Results for phosphorus-doped crystals: density of states near the Fermi level and change in volume per atom

The table lists the density of states near the Fermi level and change in volume per atom of 16 phosphorus-doped crystals, as calculated at the r2SCAN level with the unnamed code.

```
crystal	crystal structure	defect	DOS within 0.4 eV of the Fermi level (states/eV per atom)	change in volume (%)
Ti4C3N	R-3m	P-doped, cell of 32 atoms	0.194	3.661
BaRu2As2	I4/mmm	P-doped, cell of 25 atoms	0.359	-0.734
Hf5C2N3	R-3m	P-doped, cell of 30 atoms	0.234	3.363
ThGeTe	I4/mmm	P-doped, cell of 30 atoms	0.250	-1.474
Hf3InN4	Pm-3m	P-doped, cell of 32 atoms	0.258	3.453
IrO2	P4_2/mnm	P-doped, cell of 24 atoms	0.379	-3.436
Cu2GeS3	Imm2	P-doped, cell of 30 atoms	0.196	0.119
Nb3Se4	P6_3/m	P-doped, cell of 42 atoms	0.424	-0.996
Si2GeC	P3m1	P-doped, cell of 36 atoms	0.176	-0.637
HfTa3C4	Pm-3m	P-doped, cell of 32 atoms	0.299	2.857
Sn	diamond	P-doped, cell of 32 atoms	0.122	-0.982
Mg6ZnCrO8	P4/mmm	P-doped, cell of 32 atoms	0.035	6.114
GeSn	P-3m1	P-doped, cell of 36 atoms	0.223	0.048
Re2C	P6_3/mmc	P-doped, cell of 24 atoms	0.261	2.893
Sc3InN	Pm-3m	P-doped, cell of 40 atoms	0.471	3.719
Sc3InO	Pm-3m	P-doped, cell of 35 atoms	0.681	4.155
```

No systematic dependence of the density of states near the Fermi level on the change in volume per atom can be discerned from these data. For P-doped Nb3Se4 and P-doped Sn, the change in volume per atom is nearly identical (-0.996 % and -0.982 %), but the density of states near the Fermi level differs markedly (0.424 states/eV per atom and 0.122 states/eV per atom).

The highest density of states near the Fermi level in the table is found for P-doped Sc3InO (0.681 states/eV per atom), and the lowest for P-doped Mg6ZnCrO8 (0.035 states/eV per atom). The 3 crystals that contain indium have a mean density of states near the Fermi level of 0.470 states/eV per atom, while the mean for the others is 0.242 states/eV per atom.